**Results for crystals of two elements: density and mean nearest-neighbour distance**

Values of density and mean nearest-neighbour distance were calculated for 8 crystals of two elements using MS-B86bl in VASP 6.6.1 and are tabulated here. The mean atomic mass is computed from the formula and is not an output of the calculations.

| crystal | density (g/cm³) | mean nearest-neighbour distance (Å) | mean atomic mass (u) |
|---|---|---|---|
| WO3 (P6/mmm) | 6.30 | 1.914 | 58.0 |
| BP (wurtzite) | 2.95 | 1.964 | 20.9 |
| V2O3 (R-3c) | 4.84 | 1.992 | 30.0 |
| SnO2 (rutile) | 6.71 | 2.082 | 50.2 |
| MoC (rock salt) | 8.67 | 2.178 | 54.0 |
| LaN (rock salt) | 6.81 | 2.651 | 76.5 |
| MgTe (rock salt) | 4.73 | 2.988 | 76.0 |
| Bi2Te3 (R-3m) | 8.12 | 3.150 | 160.2 |

Ranked by mean atomic mass, the crystals largely follow the same ranking in mean nearest-neighbour distance, but the match is not exact. The tendency does not hold for WO3 and V2O3. Although WO3 has a higher mean atomic mass (58.0 u against 30.0 u), its mean nearest-neighbour distance is smaller (1.914 Å against 1.992 Å).